Here are the calculated band gaps for 10 crystals that contain niobium, obtained with PW91 in ABINIT 10.8.3. Structure relaxation was done earlier, with PBEsol. The mean atomic masses are taken from the formulas and were not calculated.

```json
[
  {"crystal": "LiNbO3", "structure": "C2/m", "band gap (eV)": 3.661, "mean atomic mass (u)": 29.57},
  {"crystal": "LiNbO3", "structure": "R3c", "band gap (eV)": 3.509, "mean atomic mass (u)": 29.57},
  {"crystal": "LiNbO3", "structure": "R-3c", "band gap (eV)": 2.588, "mean atomic mass (u)": 29.57},
  {"crystal": "NaNbO3", "structure": "R3m", "band gap (eV)": 2.525, "mean atomic mass (u)": 32.78},
  {"crystal": "KNbO3", "structure": "R3m", "band gap (eV)": 2.405, "mean atomic mass (u)": 36.00},
  {"crystal": "K2NbSbO6", "structure": "Fm-3m", "band gap (eV)": 2.345, "mean atomic mass (u)": 38.89},
  {"crystal": "K2NbBiO6", "structure": "Fm-3m", "band gap (eV)": 0.446, "mean atomic mass (u)": 47.61},
  {"crystal": "NbSi2Ge2C", "structure": "P3m1", "band gap (eV)": 0.000, "mean atomic mass (u)": 51.06},
  {"crystal": "NbW2", "structure": "Fmmm", "band gap (eV)": 0.000, "mean atomic mass (u)": 153.53},
  {"crystal": "NbMoN2", "structure": "I4_1/amd", "band gap (eV)": 0.000, "mean atomic mass (u)": 54.22}
]
```

Averaged over the 7 crystals that contain oxygen, the band gap is 2.497 eV, against 0.000 eV for the rest. As a tendency, a higher mean atomic mass goes with a smaller band gap.